**Results for crystals of three elements, mean nearest-neighbour distance, Young's modulus and Debye temperature**

I calculated the mean nearest-neighbour distance, Young's modulus and Debye temperature of 8 crystals of three elements with rigid-ion Morse in LAMMPS. The results are in the table.

| crystal | structure | mean nearest-neighbour distance (Å) | Young's modulus (GPa) | elastic Debye temperature (K) |
|---|---|---|---|---|
| AlFe3O6 | R3 | 1.871 | 309.1 | 758 |
| MgZn4O5 | R-3m | 2.089 | 277.6 | 646 |
| Mg4NiO5 | C2/m | 2.110 | 259.2 | 782 |
| SrTiO3 | cubic perovskite | 2.124 | 242.9 | 630 |
| MgGe2O5 | Cmcm | 1.825 | 226.4 | 642 |
| Mg2GeO4 | P-3m1 | 1.822 | 125.4 | 522 |
| Ti2GeO6 | C222 | 1.744 | 52.4 | 339 |
| TiSiO4 | P2 | 1.650 | 49.5 | 399 |

Of the crystals in the table, Mg4NiO5 has the highest Debye temperature, 782 K, and Ti2GeO6 the lowest Debye temperature, 339 K. In most cases, the crystal with the higher Debye temperature also has the higher Young's modulus. Mg4NiO5 and AlFe3O6 go against this. The Debye temperature of Mg4NiO5 is higher (782 K against 758 K), but its Young's modulus is lower (259.2 GPa against 309.1 GPa). The 3 crystals that contain titanium have a mean Debye temperature of 456 K. For the others the mean is 670 K.